Calculated minimum optical phonon frequency and density of crystals that contain hafnium

We calculate the minimum optical phonon frequency and density of 17 crystals that contain hafnium with MACE-MPA-0, using MACE, and collect the results in the table below.

```json
[
  {"crystal": "HfFeH2", "structure": "Cmmm", "min. optical phonon at Γ (cm⁻¹)": -277.4, "density (g/cm³)": 11.22},
  {"crystal": "HfNbSnPbO6", "structure": "F-43m", "min. optical phonon at Γ (cm⁻¹)": -131.6, "density (g/cm³)": 8.19},
  {"crystal": "ZrHfTi2Se8", "structure": "P422", "min. optical phonon at Γ (cm⁻¹)": -47.9, "density (g/cm³)": 5.98},
  {"crystal": "Hf2TiVO8", "structure": "P-42m", "min. optical phonon at Γ (cm⁻¹)": -47.6, "density (g/cm³)": 7.65},
  {"crystal": "Hf4CN", "structure": "Cmmm", "min. optical phonon at Γ (cm⁻¹)": 28.1, "density (g/cm³)": 12.83},
  {"crystal": "Zr2HfSnO8", "structure": "I-42m", "min. optical phonon at Γ (cm⁻¹)": 35.0, "density (g/cm³)": 7.19},
  {"crystal": "Hf3MoN2", "structure": "Amm2", "min. optical phonon at Γ (cm⁻¹)": 40.6, "density (g/cm³)": 12.44},
  {"crystal": "BaSrHf2O6", "structure": "Amm2", "min. optical phonon at Γ (cm⁻¹)": 54.4, "density (g/cm³)": 7.77},
  {"crystal": "HfSi5C6", "structure": "Pm", "min. optical phonon at Γ (cm⁻¹)": 67.3, "density (g/cm³)": 4.73},
  {"crystal": "Hf3Nb2Cr3N8", "structure": "Pm", "min. optical phonon at Γ (cm⁻¹)": 70.3, "density (g/cm³)": 9.91},
  {"crystal": "Ba2HfNbO6", "structure": "P4/mmm", "min. optical phonon at Γ (cm⁻¹)": 76.1, "density (g/cm³)": 7.29},
  {"crystal": "HfNb2O6", "structure": "P-3m1", "min. optical phonon at Γ (cm⁻¹)": 78.6, "density (g/cm³)": 7.89},
  {"crystal": "Sr2ZrHfO6", "structure": "P2_1/c", "min. optical phonon at Γ (cm⁻¹)": 88.8, "density (g/cm³)": 6.36},
  {"crystal": "Hf2TaC2N", "structure": "P-3m1", "min. optical phonon at Γ (cm⁻¹)": 93.4, "density (g/cm³)": 13.64},
  {"crystal": "HfTaNbN3", "structure": "Cm", "min. optical phonon at Γ (cm⁻¹)": 105.6, "density (g/cm³)": 12.38},
  {"crystal": "ZrHf3C3N", "structure": "Pmmm", "min. optical phonon at Γ (cm⁻¹)": 111.5, "density (g/cm³)": 11.31},
  {"crystal": "HfBe2Co", "structure": "Heusler", "min. optical phonon at Γ (cm⁻¹)": 131.6, "density (g/cm³)": 8.83}
]
```

HfBe2Co has the highest minimum optical phonon frequency in the table (131.6 cm⁻¹), and HfFeH2 has the lowest minimum optical phonon frequency (-277.4 cm⁻¹). We find no clear connection between the density and the minimum optical phonon frequency here. Close values of the density (11.22 g/cm³ for HfFeH2, 11.31 g/cm³ for ZrHf3C3N) do not bring close values of the minimum optical phonon frequency, which are -277.4 cm⁻¹ and 111.5 cm⁻¹.

Each negative frequency in the table represents an imaginary phonon frequency. Its presence tells us that the structure, in this form, is not stable.